Calculated maximum zone-centre phonon frequency without LO shift, bulk modulus and elastic constant C33 of crystals that contain aluminium

Listed below are 17 crystals that contain aluminium with their maximum zone-centre phonon frequency without LO shift, bulk modulus and elastic constant C33. All values were calculated with SevenNet-l3i5, using SevenNet.

| crystal | max. phonon at Γ, no LO shift (cm⁻¹) | bulk modulus (GPa) | C33 (GPa) |
|---|---|---|---|
| Sr5AlIn4 (P4/mmm) | 143.5 | 28.30 | 35.12 |
| CsAlSiO4 (P6_3) | 1050.2 | 67.25 | 182.20 |
| Ta2Al8NiCu (P4/mmm) | 432.9 | 119.42 | 222.24 |
| AlGa2As3 (P3m1) | 338.4 | 61.39 | 112.84 |
| ScAl5N6 (R3) | 750.7 | 180.22 | 251.02 |
| Al2BSb2As (P3m1) | 380.4 | 56.58 | 119.21 |
| AlGaS3 (R-3) | 376.9 | 90.05 | 151.95 |
| Zr4AlN3 (P6_3/mmc) | 463.1 | 188.67 | 293.46 |
| Al3Ni2Ru (P-3m1) | 323.2 | 179.72 | 267.07 |
| Al3Cu5 (P-6m2) | 371.6 | 119.74 | 214.39 |
| Ti4Cr2AlSn (R-3m) | 349.6 | 154.43 | 212.90 |
| Zr5Al2C3 (R-3m) | 594.2 | 129.38 | 198.30 |
| Al4NiRu (R-3m) | 269.4 | 95.62 | 132.79 |
| TiAl2W3C2 (P3m1) | 633.8 | 180.33 | 283.66 |
| Sr2AlBiO6 (P4/mmm) | 702.7 | 124.75 | 238.79 |
| Al4CoNiRu2 (I4/mmm) | 333.7 | 190.04 | 254.45 |
| Zr3Al3Ag2Pd (P-62m) | 334.2 | 116.20 | 141.07 |

The bulk modulus and the elastic constant C33 broadly rise together in this table. Zr5Al2C3 goes against this. Its bulk modulus is higher than that of Ta2Al8NiCu (129.38 GPa against 119.42 GPa), yet its elastic constant C33 is lower (198.30 GPa against 222.24 GPa). The lowest bulk modulus is that of Sr5AlIn4, 28.30 GPa. The highest is that of Al4CoNiRu2, 190.04 GPa. Not all of these crystals need be possible to make. Some of them exist only on paper, and calculations like these cannot tell which.